Computed distance to the site's neighbours and change in volume per atom of selected bromine-doped crystals

Listed here are 12 bromine-doped crystals with their distance to the site's neighbours and change in volume per atom. I obtained every value from MACE-MPA-0+D3(BJ) calculations run in MACE.

\begin{tabular}{lrrrr}
\hline
crystal & crystal structure & defect & mean distance to neighbours (Å) & change in volume (\%) \\
\hline
Bi2SeO2 & I4/mmm & Br-doped, cell of 25 atoms & 3.550 & 0.144 \\
Cd8Te3Se5 & Cm & Br-doped, cell of 32 atoms & 2.929 & 1.045 \\
Cd3SeS2 & Imm2 & Br-doped, cell of 30 atoms & 2.865 & 1.507 \\
InAgS2 & Pna2\_1 & Br-doped, cell of 32 atoms & 2.864 & 1.621 \\
GaInSe2 & P3m1 & Br-doped, cell of 32 atoms & 2.791 & -0.420 \\
GaInTeSe & Cm & Br-doped, cell of 32 atoms & 2.766 & -1.049 \\
Zn2TeSe & Pm & Br-doped, cell of 24 atoms & 2.719 & -0.558 \\
Ga2SeS & P3m1 & Br-doped, cell of 48 atoms & 2.645 & -0.170 \\
MoSe2 & P6\_3/mmc & Br-doped, cell of 24 atoms & 2.637 & 1.372 \\
W2SeS3 & P-3m1 & Br-doped, cell of 36 atoms & 2.628 & 0.544 \\
WMo3Se2S6 & Pmm2 & Br-doped, cell of 24 atoms & 2.624 & 1.763 \\
Ga4Se3S & P3m1 & Br-doped, cell of 32 atoms & 2.598 & 0.241 \\
\hline
\end{tabular}

Of all entries, Br-doped WMo3Se2S6 shows the largest change in volume per atom (1.763 %) and Br-doped GaInTeSe the smallest (-1.049 %). In this set, knowing the change in volume per atom of a crystal tells little about its distance to the site's neighbours. Taking only the 4 crystals that contain gallium, the mean change in volume per atom is -0.349 %, compared with 0.930 % for all other entries.